Calculated density of states near the Fermi level, volume per atom and lattice parameter c for crystals of the CdI2 type

We calculated the density of states near the Fermi level, volume per atom and lattice parameter c of 6 crystals of the CdI2 type with r2SCAN+rVV10, using VASP, and the results are collected in the table.

| crystal | DOS within 0.2 eV of the Fermi level (states/eV per atom) | volume per atom (Å³) | c (Å) |
|---|---|---|---|
| NiSe2 | 0.4 | 18.117 | 4.9897 |
| PdSe2 | 0.4 | 19.942 | 4.9057 |
| CrSe2 | 0.5 | 20.264 | 5.6580 |
| PtSe2 | 0.1 | 21.252 | 5.2797 |
| RhTe2 | 0.5 | 24.112 | 5.4306 |
| HfTe2 | 0.1 | 30.895 | 6.7814 |

The largest volume per atom in the table belongs to HfTe2, at 30.895 Å³, and the smallest to NiSe2, at 18.117 Å³. On the whole, crystals with a larger lattice parameter c also have a larger volume per atom, though the pattern is not without exceptions. One exception is NiSe2 compared with PdSe2. Although the lattice parameter c of NiSe2 is larger, at 4.9897 Å against 4.9057 Å, its volume per atom of 18.117 Å³ is smaller than the 19.942 Å³ of PdSe2. If we change only one element and move it down its group, the volume per atom rises at each step: NiSe2 18.117 Å³, PdSe2 19.942 Å³, PtSe2 21.252 Å³.